In this example, CP2K and LDA were used to calculate the mean nearest-neighbour distance, density and minimum direct gap for 10 crystals of space group Cm, and the results are collected in the table below. Unlike the other columns, the mean atomic mass comes from the formula alone, not from the calculations.

| crystal | mean nearest-neighbour distance (Å) | mean atomic mass (u) | density (g/cm³) | minimum direct gap (eV) |
|---|---|---|---|---|
| Al5BP6 | 2.18 | 28 | 2.50 | 1.41 |
| Al7As2P3N2 | 2.15 | 33 | 3.20 | 0.87 |
| Si7SnC8 | 1.88 | 26 | 4.00 | 1.82 |
| Si2Sn | 2.40 | 58 | 4.11 | 0.67 |
| Ga2InP3 | 2.37 | 58 | 4.50 | 1.01 |
| Al3Ga5As8 | 2.43 | 64 | 4.80 | 0.81 |
| GaInAsP | 2.42 | 73 | 5.12 | 0.35 |
| AlCuI3Br | 2.64 | 92 | 5.36 | 0.78 |
| AlGa2InSe6 | 2.45 | 76 | 5.50 | 1.04 |
| Cd5HgTe6 | 2.79 | 127 | 6.29 | 0.42 |

Looking down the column, Si7SnC8 has the largest minimum direct gap in the table (1.82 eV), while GaInAsP has the smallest (0.35 eV). One trend stands out: when the mean atomic mass is higher, the minimum direct gap is in most cases smaller. Not every pair follows it. Compare AlGa2InSe6 and Si2Sn: the mean atomic mass of AlGa2InSe6 is 76 u, that of Si2Sn is 58 u, but for the minimum direct gap we find 1.04 eV for AlGa2InSe6 and 0.67 eV for Si2Sn, so the minimum direct gap of AlGa2InSe6 is larger. These results do not tell us which of the crystals can be made. Some of them have only ever existed on paper.